### Volume per atom and density of crystals of space group P4/mmm that contain molybdenum

This section reports the volume per atom and density of 10 crystals of space group P4/mmm that contain molybdenum. The values were computed at the MACE-MPA-0 level using MACE. The mean atomic mass is determined by the formula and does not depend on the calculations.

```json
[
  {"crystal": "TiMo5", "volume per atom (Å³)": 15.77, "density (g/cm³)": 9.3, "mean atomic mass (u)": 87.94},
  {"crystal": "NbAl6Mo", "volume per atom (Å³)": 15.01, "density (g/cm³)": 4.8, "mean atomic mass (u)": 43.84},
  {"crystal": "WMo5", "volume per atom (Å³)": 15.72, "density (g/cm³)": 11.7, "mean atomic mass (u)": 110.60},
  {"crystal": "WMoSi4", "volume per atom (Å³)": 13.53, "density (g/cm³)": 8.0, "mean atomic mass (u)": 65.36},
  {"crystal": "CeMo2Si2C", "volume per atom (Å³)": 16.16, "density (g/cm³)": 6.9, "mean atomic mass (u)": 66.70},
  {"crystal": "FeMo", "volume per atom (Å³)": 13.57, "density (g/cm³)": 9.3, "mean atomic mass (u)": 75.90},
  {"crystal": "RuMo", "volume per atom (Å³)": 14.95, "density (g/cm³)": 10.9, "mean atomic mass (u)": 98.51},
  {"crystal": "RhMo", "volume per atom (Å³)": 14.83, "density (g/cm³)": 11.1, "mean atomic mass (u)": 99.43},
  {"crystal": "TiAl6Mo", "volume per atom (Å³)": 14.99, "density (g/cm³)": 4.2, "mean atomic mass (u)": 38.21},
  {"crystal": "TaMo5", "volume per atom (Å³)": 16.07, "density (g/cm³)": 11.4, "mean atomic mass (u)": 110.12}
]
```

The volume per atom ranges from 13.53 Å³ for WMoSi4 to 16.16 Å³ for CeMo2Si2C. In this table, the mean atomic mass and the volume per atom show no clear relation.